**Films that contain indium: mean nearest-neighbour distance and surface energy**

For 14 films that contain indium, the mean nearest-neighbour distance and surface energy were calculated with SevenNet-l3i5+D3(BJ) using SevenNet, and the results are collected in the following table.

| crystal | crystal structure | film | mean nearest-neighbour distance (Å) | surface energy (J/m²) |
|---|---|---|---|---|
| In3As2P(100) | C2 | 6.3 Å | 2.60 | 0.7 |
| NbInO4(001) | P2/c | 7.8 Å | 1.95 | 1.4 |
| Ga3InAs4(010) | Cm | 4.1 Å | 2.43 | 0.6 |
| AlInCdO4(11-20) | R3m | 6.7 Å | 1.97 | 1.1 |
| YSc2In3N6(100) | C2/m | 13.9 Å | 2.27 | 1.3 |
| AlIn2SbAs2(100) | Imm2 | 4.3 Å | 2.60 | 0.6 |
| In3SbAs2(11-20) | P3m1 | 6.6 Å | 2.69 | 0.6 |
| InSb(10-10) | wurtzite | 7.9 Å | 2.83 | 0.4 |
| Al2In3As3P2(11-20) | R3m | 4.1 Å | 2.46 | 0.7 |
| YSc2In2N5(100) | C2/m | 18.7 Å | 2.22 | 2.0 |
| GaInS3(10-10) | R32 | 7.3 Å | 2.36 | 0.2 |
| GaInO3(0001) | R-3 | 18.8 Å | 2.00 | 1.3 |
| AlInAsP(010) | Cc | 8.2 Å | 2.43 | 0.9 |
| ScInO3(0001) | R-3 | 14.5 Å | 2.08 | 1.3 |

The largest mean nearest-neighbour distance in the table belongs to InSb(10-10) (2.83 Å), while NbInO4(001) has the smallest (1.95 Å). Crystals with a higher surface energy tend to have a smaller mean nearest-neighbour distance, although the relation is not strict. Not every pair follows this rule. With 0.7 J/m² against 0.2 J/m², In3As2P(100) has a higher surface energy than GaInS3(10-10), but its mean nearest-neighbour distance is larger: 2.60 Å compared with 2.36 Å.